# Table of minimum direct gaps for crystals that contain magnesium

The table lists the minimum direct gaps of 11 crystals that contain magnesium, calculated with HSE06@PBE in GPAW. The structures had been relaxed with PBE+D3(BJ) before these calculations. The mean atomic mass is taken from the formulas. It is not an output of the calculations.

\begin{tabular}{lrr}
\hline
crystal & mean atomic mass (u) & minimum direct gap (eV) \\
\hline
Mg2PCl (R3m) & 28.8 & 1.06 \\
MgI2O6 (P3) & 41.6 & 4.83 \\
MgSnO2 (P2\_1/m) & 43.8 & 3.18 \\
MgCdCl4 (P2/m) & 46.4 & 5.16 \\
Mg2PI (R3m) & 51.6 & 1.97 \\
MgSnS2 (I4mm) & 51.8 & 1.85 \\
MgSn3O4 (I4mm) & 55.6 & 2.55 \\
Mg2AsI (R3m) & 62.6 & 1.57 \\
Mg2SnBr6 (C2/m) & 71.9 & 3.89 \\
Mg2SbI (R3m) & 74.3 & 0.99 \\
MgPbBr2Cl2 (Cm) & 77.0 & 4.63 \\
\hline
\end{tabular}

Knowing the minimum direct gap of a crystal here says little about its mean atomic mass. The minimum direct gap is largest for MgCdCl4, at 5.16 eV, and smallest for Mg2SbI, at 0.99 eV.